## Computed formation energy and density of states near the Fermi level in a set of crystals of space group P-3m1

Calculations with PBE in Quantum ESPRESSO gave the formation energy and density of states near the Fermi level of 12 crystals of space group P-3m1, which are collected in the table.

| crystal | formation energy (eV/atom) | DOS within 0.2 eV of the Fermi level (states/eV per atom) |
|---|---|---|
| HfCrN2 | −0.87 | 0.289 |
| HfMoN2 | −0.84 | 0.287 |
| HfWN2 | −0.75 | 0.219 |
| Ta2NbC3 | −0.65 | 0.312 |
| NbAl2Ru3 | −0.64 | 0.456 |
| ZnIr2Si2 | −0.43 | 0.314 |
| Pt2Si3 | −0.33 | 0.433 |
| ZnPtGe2 | −0.20 | 0.421 |
| Al3Cu2 | −0.17 | 0.277 |
| CoNi2Sn6 | −0.13 | 0.463 |
| RuRe | −0.04 | 0.790 |
| PdPt | 0.03 | 2.082 |

As a tendency, the crystals whose formation energy is higher also show a higher density of states near the Fermi level. One departure from this concerns Al3Cu2 and NbAl2Ru3. Although the formation energy of Al3Cu2 is higher, at −0.17 eV/atom against −0.64 eV/atom, its density of states near the Fermi level is lower, at 0.277 states/eV per atom against 0.456 states/eV per atom.